Calculated net spin moment per atom and degree of spin polarisation near the Fermi level of crystals of three elements

Calculations with r2SCAN in the unnamed code give the net spin moment per atom and degree of spin polarisation near the Fermi level of the 6 crystals of three elements listed below. The structures used here come from an earlier relaxation with PBE.

```
crystal	net moment per atom (μB)	degree of spin polarisation (%)
Mn3CoTe4 (C2/m)	0.3	40
FeCoPd2 (P4/mmm)	1.5	44
Fe5Co2Pd3 (P4/mmm)	2.0	45
Mn3CrTe4 (C2/m)	0.1	100
FeCoNi2 (P4/mmm)	1.5	59
CeGd3O4 (Amm2)	3.2	62
```

CeGd3O4 has the largest net spin moment per atom in the table, 3.2 μB, and Mn3CrTe4 has the smallest, at 0.1 μB. No clear connection between the net spin moment per atom and the degree of spin polarisation near the Fermi level appears among these crystals.